## A comparison of change in volume per atom and distance to the site's neighbours for point defects in crystals that contain titanium

This table gives calculated values of the change in volume per atom and distance to the site's neighbours for 15 point defects in crystals that contain titanium, with every calculation done in SevenNet at the SevenNet-0 level.

| crystal | crystal structure | defect | change in volume (%) | mean distance to neighbours (Å) |
|---|---|---|---|---|
| MgTiB4 | P6/mmm | 6.25% C | −0.98 | 1.71 |
| SrTiO3 | cubic perovskite | 4.17% N | 0.68 | 1.92 |
| TiZnO3 | Pna2_1 | Al-doped, cell of 40 atoms | −1.13 | 1.96 |
| HfTi3O8 | C222 | V-doped, cell of 36 atoms | −0.04 | 1.98 |
| TiO2 | Pnma | 12.5% Sb | 2.94 | 2.03 |
| Hf2TiVO8 | Pm | P-doped, cell of 24 atoms | −3.04 | 2.15 |
| Hf2Ti5N7 | C2/m | 7.14% C | 0.29 | 2.15 |
| Ti2CN | Pmmn | O-doped, cell of 32 atoms | −0.07 | 2.16 |
| Sc2TiAgN4 | P-6m2 | 6.25% C | 0.34 | 2.18 |
| HfTiN | Cmmm | B-doped, cell of 24 atoms | 2.37 | 2.29 |
| HfTiC2 | P4/mmm | F-doped, cell of 32 atoms | 0.11 | 2.40 |
| TiAl | P4/mmm | Ge-doped, cell of 32 atoms | −0.30 | 2.80 |
| ThTiB4 | Cmmm | Hf-doped, cell of 24 atoms | −3.91 | 2.82 |
| TiAl6W | C2/m | In-doped, cell of 24 atoms | 2.16 | 2.88 |
| TiZn2Pd | P4/mmm | 6.25% In | 1.93 | 2.93 |

At 2.93 Å, the distance to the site's neighbours of TiZn2Pd with 6.25% In is the largest in the table, whereas MgTiB4 with 6.25% C has the smallest distance to the site's neighbours, with 1.71 Å. Comparing the change in volume per atom with the distance to the site's neighbours, no clear relation between the two can be seen for these crystals. A mean distance to the site's neighbours of 2.01 Å is found for the 5 crystals that contain oxygen, against 2.43 Å for all the others.